The net spin moment per atom, Fermi velocity and degree of spin polarisation near the Fermi level listed here for 15 crystals that contain iron are calculated values (revTPSS, VASP). The calculations use structures relaxed previously with PBEsol. The mean atomic mass is not a calculated result but follows from the formula.

```
crystal	net moment per atom (μB)	mean Fermi velocity (×10⁵ m/s)	degree of spin polarisation (%)	mean atomic mass (u)
FeCoPt2 (P4/mmm)	1.41	4.825	27.49	126
FeCoAuPd (Pmmm)	1.32	3.359	61.48	105
GaFe2Au (Heusler)	1.22	3.531	57.97	95
FePd3 (R-3m)	0.98	3.876	33.90	94
FeCoNiPt (Pmmm)	1.41	4.363	35.38	92
MnFeNiPt (P4mm)	1.88	4.123	43.95	91
FeCoPd (Imm2)	1.63	2.749	72.60	74
FeCoPd (P3m1)	1.60	2.587	72.43	74
FeCoNiPd (Pmmm)	1.41	4.109	44.93	70
GaFe2Co (Heusler)	1.54	3.277	54.09	60
FeCo3 (Cmmm)	1.87	3.357	65.21	58
FeCo (Cmme)	2.15	3.227	60.11	57
FeNi (R-3m)	1.61	3.697	59.60	57
FeNi (P4/nmm)	1.54	3.283	38.13	57
Fe3Ni (C2/m)	2.06	2.788	43.50	57
```

On the whole, the degree of spin polarisation near the Fermi level is lower for crystals whose Fermi velocity is higher. Not every pair fits. Although the Fermi velocity of FeCoAuPd is higher than that of Fe3Ni (3.359 ×10⁵ m/s, 2.788 ×10⁵ m/s), its degree of spin polarisation near the Fermi level, 61.48 %, is higher than the 43.50 % of Fe3Ni. Of all entries, FeCoPd (Imm2) reaches the highest degree of spin polarisation near the Fermi level, 72.60 %, while FeCoPt2 has the lowest degree of spin polarisation near the Fermi level, 27.49 %.